### Calculated net spin moments per atom of crystals that contain titanium

We calculate the net spin moments per atom of 7 crystals that contain titanium with WC, using Quantum ESPRESSO, and collect the results in the table below. All calculations use geometries relaxed beforehand with PBE. Note the difference in origin: the calculations give the other values, while the formula gives the mean atomic mass. These calculations do not tell us whether all of these crystals can be made. Some of them exist only on paper.

```json
[
  {"crystal": "CaLiTiH6", "structure": "F-43m", "mean atomic mass (u)": 11.2, "net moment per atom (μB)": 0.1},
  {"crystal": "SrLiTiH6", "structure": "F-43m", "mean atomic mass (u)": 16.5, "net moment per atom (μB)": 0.1},
  {"crystal": "TiFeO3", "structure": "R3c", "mean atomic mass (u)": 30.3, "net moment per atom (μB)": 0.8},
  {"crystal": "TiNbV2O8", "structure": "Cmm2", "mean atomic mass (u)": 30.9, "net moment per atom (μB)": 0.2},
  {"crystal": "Ti2NbSnO8", "structure": "Imm2", "mean atomic mass (u)": 36.3, "net moment per atom (μB)": 0.0},
  {"crystal": "LaY2TiO6", "structure": "P3m1", "mean atomic mass (u)": 46.1, "net moment per atom (μB)": 0.1},
  {"crystal": "HfTiCr2N4", "structure": "P2/m", "mean atomic mass (u)": 48.3, "net moment per atom (μB)": 0.5}
]
```

This set of crystals shows no clear link between net spin moment per atom and mean atomic mass. The net spin moment per atom is largest for TiFeO3, at 0.8 μB, and smallest for Ti2NbSnO8, at 0.0 μB.